**Volume per atom and density for a set of crystals of space group Pmm2**

For 12 crystals of space group Pmm2, the volume per atom and density were computed with PBEsol, using VASP. The results are given in the table. No calculation was needed for the mean atomic mass, since it follows from the formula.

```
crystal       mean atomic mass (u)  volume per atom (Å³)  density (g/cm³)
TiAl3                         32.2                 15.89              3.4
K2TiCoO4                      31.1                 11.86              4.4
Zr2HfGeS8                     57.5                 19.45              4.9
GaIn5As6                      91.1                 27.29              5.5
ZrTiSiGe                      60.0                 16.44              6.1
Cd2Hg2Te2SeS                 124.0                 30.50              6.8
ZnHg2PbTe4                   148.0                 35.26              7.0
CdAu2GeTe4                   136.2                 30.98              7.3
TaMoSnC                      101.9                 17.69              9.6
Hf2WGeO8                      61.8                 10.43              9.8
TaNb3Bi4                     161.9                 22.37             12.0
Hg7Pd                        188.8                 23.47             13.4
```

The mean atomic mass and the density tend to go together in this table: a higher mean atomic mass usually comes with a higher density. Compare Cd2Hg2Te2SeS with Hf2WGeO8. Although Cd2Hg2Te2SeS has the higher mean atomic mass (124.0 u versus 61.8 u), its density of 6.8 g/cm³ is lower than the 9.8 g/cm³ of Hf2WGeO8. Cd2Hg2Te2SeS has the heavier atoms, yet it is the less dense of the two. This is because its volume per atom is larger, 30.50 Å³ compared with 10.43 Å³ for Hf2WGeO8, which more than offsets the higher mass. ZnHg2PbTe4 and TaMoSnC do not follow the tendency either. Although the mean atomic mass of ZnHg2PbTe4 is higher (148.0 u versus 101.9 u), ZnHg2PbTe4 has a density that is lower than that of TaMoSnC, 7.0 g/cm³ versus 9.6 g/cm³. The heavier atoms of ZnHg2PbTe4 would by themselves raise its density. What makes ZnHg2PbTe4 less dense than TaMoSnC is the space each atom occupies: 35.26 Å³ in ZnHg2PbTe4, against 17.69 Å³ in TaMoSnC.